For 11 crystals of four elements, the following table gives the formation energy, volume per atom and density. These values come from calculations with LDA, carried out in VASP 6.6.1. While the other values are calculated, the mean atomic mass simply follows from the chemical formula of each crystal.

| crystal | formation energy (eV/atom) | volume per atom (Å³) | mean atomic mass (u) | density (g/cm³) |
|---|---|---|---|---|
| MgGaInO4 (R3m) | -2.384 | 11.4 | 39 | 5.70 |
| Li2SiGeO5 (Cc) | -2.558 | 11.6 | 22 | 3.11 |
| CaCeCuO4 (Aem2) | -2.736 | 11.9 | 44 | 6.14 |
| AlGaIn2N4 (P-4m2) | -0.676 | 12.7 | 48 | 6.23 |
| Y2ScInN4 (R-3m) | -1.609 | 12.8 | 49 | 6.40 |
| Si3GeSnC3 (Pm) | 0.265 | 13.6 | 39 | 4.74 |
| Nb3AlNiMo3 (Pmm2) | -0.097 | 15.1 | 82 | 8.94 |
| Zr2Ru2AsP (P-6) | -1.054 | 15.3 | 82 | 8.87 |
| ZrHf2TiS8 (P-42m) | -1.430 | 18.9 | 63 | 5.50 |
| MoSnSeS3 (P3m1) | -0.473 | 19.6 | 65 | 5.50 |
| NaAg2PS4 (I-42m) | -0.499 | 20.9 | 50 | 3.95 |

The table suggests that the volume per atom follows the mean atomic mass in the same direction, so that a higher mean atomic mass generally goes along with a larger volume per atom. Compare Nb3AlNiMo3 with NaAg2PS4: Nb3AlNiMo3 has the higher mean atomic mass, 82 u against 50 u, while its volume per atom of 15.1 Å³ is smaller than the 20.9 Å³ of NaAg2PS4. AlGaIn2N4 and Si3GeSnC3 also do not follow the pattern, since AlGaIn2N4 has the higher mean atomic mass of the two, 48 u to 39 u, while its volume per atom of 12.7 Å³ is smaller than the 13.6 Å³ of Si3GeSnC3. The volume per atom ranges from 11.4 Å³ for MgGaInO4 up to 20.9 Å³ for NaAg2PS4, so these two crystals mark the smallest and the largest volume per atom in the table.